This page collects elastic constant C11, volume per atom, elastic constant C44 and elastic constant C13 for 14 crystals of space group P4/mmm. All values come from PBEsol calculations in Quantum ESPRESSO 7.5.

```
crystal    C11 (GPa)  volume per atom (Å³)  C44 (GPa)  C13 (GPa)
ZrMoCN         587.6                  11.0        122        110
YInN2          321.6                  13.5        108        100
YGaN2          330.2                  12.4        104        105
NbCo2Cu        279.8                  12.2         84        144
Sr2ScTaO6      364.8                  13.2         67         75
Mg2ZrTiO6      281.8                  12.3         55         91
CaYPS          143.6                  22.1         42         25
CaYAsS         132.2                  23.1         39         23
Ca2SbF          94.5                  24.1         29         18
Sr2SbF          82.3                  28.5         24         14
GeSnS2         109.8                  21.4         20         15
Ba2SbF          73.0                  33.6         19         14
Ca3BN3         175.1                  14.3          7         49
LiInSe          53.9                  24.4          5         -1
```

The table places ZrMoCN at one end of the elastic constant C11 range, with 587.6 GPa, and LiInSe at the other, with 53.9 GPa. Most crystals that have a higher elastic constant C11 also show a higher elastic constant C13. One departure is seen for Sr2ScTaO6, whose elastic constant C11 of 364.8 GPa is higher than the 279.8 GPa of NbCo2Cu, while its elastic constant C13 of 75 GPa is lower than the 144 GPa of NbCo2Cu. Along Ca2SbF 94.5 GPa, Sr2SbF 82.3 GPa, Ba2SbF 73.0 GPa, where one element moves down its group, the elastic constant C11 falls step by step. A mean elastic constant C11 of 353.6 GPa holds for the 4 crystals that contain nitrogen, against 161.6 GPa for the remaining ones.